### Computed bulk modulus, Poisson's ratio, elastic constant C33 and maximum zone-centre phonon frequency without LO shift, crystals of space group P4/mmm

The table below lists the bulk modulus, Poisson's ratio, elastic constant C33 and maximum zone-centre phonon frequency without LO shift of 12 crystals of space group P4/mmm, which we calculate with MACE-MPA-0 in MACE 0.3.16.

\begin{tabular}{lrrrr}
\hline
crystal & bulk modulus (GPa) & Poisson's ratio & C33 (GPa) & max. phonon at Γ, no LO shift (cm⁻¹) \\
\hline
LiCuH2 & 67.61 & 0.25 & 93 & 1562 \\
Sc2InCo & 84.65 & 0.31 & 98 & 226 \\
HfZn5Ni & 96.95 & 0.30 & 136 & 239 \\
Ba2Zr3PbO9 & 154.15 & 0.28 & 287 & 743 \\
FeNiPd2 & 171.82 & 0.30 & 209 & 216 \\
RbLaRu2O6 & 172.46 & 0.35 & 286 & 640 \\
Co4Ni5Mo3 & 203.24 & 0.31 & 297 & 225 \\
CuRu & 203.89 & 0.37 & 228 & 220 \\
TiTa3Ru2 & 204.51 & 0.37 & 243 & 259 \\
HfAl2GeO6 & 209.54 & 0.29 & 379 & 849 \\
TiNbPC & 210.79 & 0.27 & 411 & 391 \\
HfTaC2 & 328.56 & 0.22 & 679 & 638 \\
\hline
\end{tabular}

- Most crystals that have a higher bulk modulus also show a higher elastic constant C33.
- Compare CuRu with Ba2Zr3PbO9: CuRu has the higher bulk modulus, 203.89 GPa against 154.15 GPa, while its elastic constant C33 of 228 GPa is lower than the 287 GPa of Ba2Zr3PbO9.
- The bulk modulus ranges from 67.61 GPa for LiCuH2 to 328.56 GPa for HfTaC2.